We used UPET 0.3.1 with PET-MAD-S 1.6 to calculate the mean nearest-neighbour distance and density of 13 crystals that contain lanthanum. The table shows the values. Mean atomic masses are taken from the formulas, not from the calculations.

| crystal | structure | mean nearest-neighbour distance (Å) | density (g/cm³) | mean atomic mass (u) |
|---|---|---|---|---|
| La2Mg3Cd5 | Amm2 | 2.899 | 5.99 | 91 |
| LaGa6 | Pm-3m | 2.556 | 4.69 | 80 |
| La3YC | Pm-3m | 2.887 | 5.67 | 104 |
| LaScO3 | R-3c | 2.142 | 5.82 | 46 |
| La2Br3Cl3 | P-6 | 3.020 | 4.46 | 78 |
| LaI2 | fluorite | 3.379 | 5.49 | 131 |
| LaBi2ClO4 | P4/mmm | 2.428 | 7.60 | 82 |
| LaAgSO | I-4m2 | 2.578 | 6.04 | 74 |
| LiLa2TaO6 | P2_1/c | 2.081 | 7.30 | 56 |
| LaCuSi | P6_3/mmc | 2.699 | 5.94 | 77 |
| La2CuHgSb4 | P-4m2 | 3.045 | 8.06 | 129 |
| La2AgAu4Pb | R-3m | 3.035 | 12.34 | 173 |
| LaYSb2 | P4/mmm | 3.194 | 6.00 | 118 |

The mean nearest-neighbour distance is largest for LaI2 and smallest for LiLa2TaO6. The mean nearest-neighbour distance tends to be larger in crystals whose mean atomic mass is higher.

Compare LaBi2ClO4 and LaCuSi. The mean atomic mass is 82 u for LaBi2ClO4 and 77 u for LaCuSi. The mean nearest-neighbour distance of LaBi2ClO4, 2.428 Å, is nevertheless smaller than that of LaCuSi, 2.699 Å. La3YC and La2Br3Cl3 are also an exception. La3YC has the higher mean atomic mass (104 u against 78 u), yet its mean nearest-neighbour distance is smaller (2.887 Å against 3.020 Å).